Calculated density of states near the Fermi level and work function across films that contain silicon

For 14 films that contain silicon, we calculate the density of states near the Fermi level and work function with PBE, running the calculations in SIESTA, and collect the results in the table below. The structures come from an earlier relaxation with PBEsol.

```
crystal	crystal structure	film	DOS within 0.2 eV of the Fermi level (states/eV per atom)	work function (eV)
Zr2Si(101)	I4/mcm	8.2 Å	0.85	2.9
WMoSi4(100)	C2/m	4.0 Å	0.76	4.6
CoNiSi4(11-20)	R-3m	7.5 Å	0.43	4.8
BaSi2(11-20)	P6/mmm	4.1 Å	0.48	2.8
MoSi2(001)	I4/mmm	11.7 Å	0.33	4.4
LaIrSi3(100)	I4mm	8.5 Å	0.46	3.9
Co2NiSi6(11-20)	P-3m1	7.5 Å	0.53	4.8
Ni2Pd3PtSi3(010)	Amm2	21.2 Å	0.27	4.6
HfSi2(100)	Fddd	5.0 Å	0.43	3.4
Ta2NbSi3Ge3(001)	C2	13.3 Å	0.50	4.3
NiPdSiGe(110)	Pmm2	9.3 Å	0.27	4.5
TiVSi3Ge(100)	C2	4.1 Å	0.50	4.2
ScSi(001)	Cmcm	10.9 Å	0.53	3.4
CoSi2(110)	fluorite	7.5 Å	0.64	4.8
```

On average, the work function comes to 4.8 eV for the 3 crystals that contain cobalt and to 3.9 eV for the rest. Knowing the density of states near the Fermi level of a crystal here tells us little about its work function.